## Lattice parameter a and formation energy of crystals of space group I-42m that contain oxygen

Each row is one of 11 crystals of space group I-42m that contain oxygen. The columns give the lattice parameter a and formation energy. These are calculated values (PBE, Quantum ESPRESSO 7.5).

| crystal | a (Å) | formation energy (eV/atom) |
|---|---|---|
| BaSn2PbO6 | 5.8416 | -1.725 |
| LaGa2BiO6 | 5.5077 | -2.013 |
| ZrHf2TiO8 | 5.0456 | -3.344 |
| Cs3NbO8 | 7.5072 | -1.408 |
| ScTi2AgO6 | 5.3060 | -2.554 |
| ScTi2CuO6 | 5.2766 | -2.515 |
| LaYAl2O6 | 5.3242 | -3.254 |
| NaLaZr2O6 | 5.7365 | -3.164 |
| Cu2GeO4 | 5.2732 | -0.890 |
| ScTi2AuO6 | 5.3201 | -2.387 |
| BaCaHf2O6 | 5.7902 | -3.334 |

ZrHf2TiO8 has the lowest formation energy of all entries. Cu2GeO4 has the highest formation energy. Formation energy and lattice parameter a seem unrelated in this set of crystals. Neither follows the other in a clear way.